Listed below are 7 crystals that contain oxygen with their Young's modulus and volume per atom, calculated in VASP 6.6.1 at the r2SCAN level.

| crystal | structure | Young's modulus (GPa) | volume per atom (Å³) |
|---|---|---|---|
| BaSiO3 | cubic perovskite | 337.4 | 10.898 |
| BaTaNO2 | P4/mmm | 335.6 | 13.839 |
| Sr2FeBiO6 | Fm-3m | 196.6 | 13.380 |
| Sr3MgO4 | Pm-3m | 163.6 | 15.750 |
| CaSnO3 | R-3 | 161.1 | 13.470 |
| Ca6SiGeO2 | Fm-3m | 130.0 | 20.912 |
| TiGeO4 | F-43m | 63.5 | 22.946 |

The volume per atom ranges from 10.898 Å³ for BaSiO3 to 22.946 Å³ for TiGeO4. Ordering the crystals by Young's modulus shows that the volume per atom is generally smaller where the Young's modulus is higher. Compared with Sr2FeBiO6, BaTaNO2 has a higher Young's modulus (335.6 GPa against 196.6 GPa) but a volume per atom that is larger (13.839 Å³ against 13.380 Å³). This pair runs against the tendency.